**Density of states near the Fermi level and Fermi velocity in crystals of the WC type, calculated values**

The table holds 10 crystals of the WC type. It lists their density of states near the Fermi level and Fermi velocity. FLEUR MaX-R8.1 was used to compute these with PBEsol. Before these calculations, the structures had been relaxed with PBE. Unlike the other values, the mean atomic mass is not computed. It comes from the formula alone.

```
crystal,mean atomic mass (u),DOS within 0.2 eV of the Fermi level (states/eV per atom),mean Fermi velocity (×10⁵ m/s)
MoP,63.46,0.4,6.0
ScNb,68.93,1.2,2.9
ZnCd,88.89,0.3,12.0
LiHf,92.72,1.1,3.6
WN,98.92,0.5,7.1
LiHg,103.77,0.4,9.3
AlW,105.41,0.6,6.2
ErY,128.08,8.9,0.5
AgIr,150.05,1.2,3.1
LuHf,176.73,1.3,2.8
```

- Crystals with a higher density of states near the Fermi level mostly have a lower Fermi velocity. This is a tendency, not a strict rule.
- WN and MoP go against this tendency. WN has the higher density of states near the Fermi level, 0.5 states/eV per atom against 0.4 states/eV per atom. Yet its Fermi velocity is higher, 7.1 ×10⁵ m/s against 6.0 ×10⁵ m/s.
- The density of states near the Fermi level ranges from 0.3 states/eV per atom to 8.9 states/eV per atom. The low end is ZnCd. The high end is ErY.